# Volume per atom and elastic constant C11 computed for crystals that contain lanthanum

The table lists the volume per atom and elastic constant C11 of 14 crystals that contain lanthanum, calculated with PET-OMat-S in UPET 0.3.1.

| crystal | structure | volume per atom (Å³) | C11 (GPa) |
|---|---|---|---|
| LaTl3 | Cu3Au type | 29.52 | 60.75 |
| La2V2O7 | Fd-3m | 12.94 | 260.85 |
| LaAlO3 | R-3c | 11.14 | 343.07 |
| LaZnPt2 | P4/mmm | 19.56 | 109.24 |
| La2Ag17 | R-3m | 20.36 | 104.72 |
| La2AlFeO6 | P4/mmm | 11.32 | 253.87 |
| LaInAs | I4_1md | 28.51 | 80.87 |
| La4Se3 | R-3m | 31.16 | 77.71 |
| LaTlSe2 | R-3m | 32.72 | 62.00 |
| LaNiAg | P-62m | 21.06 | 91.68 |
| NaLaVO4 | I4mm | 13.09 | 207.94 |
| BaLa3As3S | P-6m2 | 35.22 | 51.94 |
| La3AlC | Pm-3m | 28.10 | 104.02 |
| La2MnAlO6 | P4/mmm | 11.64 | 289.15 |

The elastic constant C11 ranges from 51.94 GPa for BaLa3As3S to 343.07 GPa for LaAlO3. Crystals with a higher elastic constant C11 mostly have a smaller volume per atom. La2V2O7 and La2AlFeO6 go against this tendency. La2V2O7 has the higher elastic constant C11 (260.85 GPa against 253.87 GPa), yet its volume per atom is larger: 12.94 Å³ against 11.32 Å³. Averaged over the 5 crystals that contain oxygen, the elastic constant C11 is 270.98 GPa. For the rest it is 82.55 GPa.